The values below are calculated with PBE in VASP 6.6.1 and cover the volume per atom and density of 11 crystals of space group P-3m1 that contain boron. The mean atomic mass follows from the formula alone and is not a result of the calculations.

```
crystal	volume per atom (Å³)	mean atomic mass (u)	density (g/cm³)
Ga3BSb2	20.76	77.25	6.2
GaB2As3	16.80	52.68	5.2
Ca2B3	15.98	22.52	2.3
InSi2B3	15.29	33.90	3.7
Mg2B3	12.49	16.21	2.2
Ti2NbB3	11.83	36.84	5.2
B3F2	11.68	14.09	2.0
Ru3B2	11.38	64.97	9.5
Li3B2H	8.19	7.24	1.5
Be2B3	8.07	10.09	2.1
B3C2	7.36	11.29	2.5
```

The data show a broad trend in which the mean atomic mass is higher where the volume per atom is larger. The tendency does not hold for Ca2B3 and Ru3B2. With a volume per atom of 15.98 Å³, Ca2B3 exceeds Ru3B2 (11.38 Å³) in this respect, but its mean atomic mass of 22.52 u is lower than that of Ru3B2, which is 64.97 u. The volume per atom ranges from 7.36 Å³ for B3C2 to 20.76 Å³ for Ga3BSb2.